Maximum gap near the Fermi level and defect formation energy in silicon interstitials

The following table gives maximum gap near the Fermi level and defect formation energy for 15 silicon interstitials. Each value is a calculated one. The method is PBEsol, and the program is GPAW.

| crystal | crystal structure | defect | max. gap near the Fermi level (eV) | defect formation energy (eV) |
|---|---|---|---|---|
| MgAg2SiS4 | I-4 | Si interstitial, cell of 33 atoms | 1.00 | 2.5 |
| Si | diamond | Si interstitial, cell of 55 atoms | 0.41 | 3.0 |
| Si15Ge | Amm2 | Si interstitial, cell of 33 atoms | 0.36 | 3.2 |
| SiGe | Cm | Si interstitial, cell of 37 atoms | 0.23 | 3.2 |
| SiGe3 | R3m | Si interstitial, cell of 29 atoms | 0.24 | 3.3 |
| Si9Ge | Cm | Si interstitial, cell of 31 atoms | 0.36 | 3.3 |
| Si5Ge | Imm2 | Si interstitial, cell of 31 atoms | 0.41 | 3.3 |
| Si3Ge | Pmm2 | Si interstitial, +1% biaxial strain in the (100) plane, cell of 33 atoms | 0.37 | 3.3 |
| Mg4SiGeO8 | P3m1 | Si interstitial, cell of 29 atoms | 1.99 | 3.3 |
| Si3Ge11 | Cm | Si interstitial, cell of 43 atoms | 0.33 | 3.5 |
| BaSi6N8O | Imm2 | Si interstitial, cell of 33 atoms | 1.13 | 4.2 |
| Si2N2O | Cmc2_1 | Si interstitial, cell of 31 atoms | 2.25 | 5.1 |
| Si3N4 | P31c | Si interstitial, cell of 29 atoms | 1.86 | 5.5 |
| Si4PbC5 | I-4 | Si interstitial, cell of 31 atoms | 0.31 | 7.6 |
| SiC | Cmc2_1 | Si interstitial, +2% biaxial strain in the (11-20) plane, cell of 33 atoms | 0.24 | 9.0 |

The maximum gap near the Fermi level ranges from 0.23 eV for the Si interstitial in SiGe to 2.25 eV for the Si interstitial in Si2N2O. The defect formation energy and the maximum gap near the Fermi level appear unrelated in this table. The 3 crystals that contain oxygen have a mean maximum gap near the Fermi level of 1.79 eV. The others have a mean of 0.51 eV.